SevenNet-0 calculations in SevenNet gave the distance to the site's neighbours, substitution energy and change in volume per atom listed here for 19 copper-doped crystals.

<table>
<tr><th>crystal</th><th>crystal structure</th><th>defect</th><th>mean distance to neighbours (Å)</th><th>substitution energy (eV)</th><th>change in volume (%)</th></tr>
<tr><td>Co9S8</td><td>Fm-3m</td><td>Cu-doped, cell of 34 atoms</td><td>2.44</td><td>1.0</td><td>2.33</td></tr>
<tr><td>CaMgNi4</td><td>F-43m</td><td>Cu-doped, cell of 24 atoms</td><td>2.50</td><td>0.1</td><td>0.73</td></tr>
<tr><td>NbSiAs</td><td>P4/nmm</td><td>Cu-doped, cell of 24 atoms</td><td>2.57</td><td>0.8</td><td>0.01</td></tr>
<tr><td>Al4NiRu</td><td>R-3m</td><td>Cu-doped, cell of 24 atoms</td><td>2.57</td><td>0.1</td><td>-0.15</td></tr>
<tr><td>SiGe</td><td>zinc blende</td><td>Cu-doped, cell of 54 atoms</td><td>2.35</td><td>1.0</td><td>-0.17</td></tr>
<tr><td>PdSe</td><td>NiAs type</td><td>Cu-doped, cell of 36 atoms</td><td>2.67</td><td>0.4</td><td>-0.47</td></tr>
<tr><td>PdPtSi2</td><td>Pmc2_1</td><td>Cu-doped, cell of 32 atoms</td><td>2.66</td><td>1.2</td><td>-0.61</td></tr>
<tr><td>Sn3PbTe4</td><td>Cmmm</td><td>Cu-doped, cell of 32 atoms</td><td>3.05</td><td>0.8</td><td>-0.65</td></tr>
<tr><td>Ga3Pt2</td><td>P-3m1</td><td>Cu-doped, cell of 30 atoms</td><td>2.71</td><td>1.3</td><td>-0.68</td></tr>
<tr><td>PdPtSi</td><td>half-Heusler</td><td>Cu-doped, cell of 24 atoms</td><td>2.48</td><td>0.8</td><td>-0.68</td></tr>
<tr><td>Zn3SeS2</td><td>R3</td><td>Cu-doped, cell of 24 atoms</td><td>2.35</td><td>1.2</td><td>-0.74</td></tr>
<tr><td>Al2Au</td><td>antifluorite</td><td>Cu-doped, cell of 48 atoms</td><td>2.52</td><td>0.8</td><td>-0.79</td></tr>
<tr><td>Pd</td><td>fcc</td><td>Cu-doped, cell of 27 atoms</td><td>2.77</td><td>-0.2</td><td>-0.81</td></tr>
<tr><td>LaInAu</td><td>P-62m</td><td>Cu-doped, cell of 27 atoms</td><td>2.97</td><td>1.0</td><td>-0.94</td></tr>
<tr><td>PtO</td><td>P4_2/mmc</td><td>Cu-doped, cell of 32 atoms</td><td>2.04</td><td>-1.2</td><td>-1.08</td></tr>
<tr><td>CrAgSe2</td><td>R3m</td><td>Cu-doped, cell of 28 atoms</td><td>2.55</td><td>0.1</td><td>-1.34</td></tr>
<tr><td>CdO</td><td>rock salt</td><td>Cu-doped, cell of 32 atoms</td><td>2.24</td><td>1.5</td><td>-1.35</td></tr>
<tr><td>MgCd2Se3</td><td>Cmc2_1</td><td>Cu-doped, cell of 24 atoms</td><td>2.46</td><td>2.4</td><td>-1.54</td></tr>
<tr><td>ZnCdTeSe</td><td>R3m</td><td>Cu-doped, cell of 28 atoms</td><td>2.51</td><td>1.0</td><td>-2.27</td></tr>
</table>

No clear link between substitution energy and change in volume per atom appears in these values. The largest change in volume per atom belongs to Cu-doped Co9S8 (2.33 %), the smallest to Cu-doped ZnCdTeSe (-2.27 %). Defects are neutral, and the pure elements serve as the source and sink of atoms.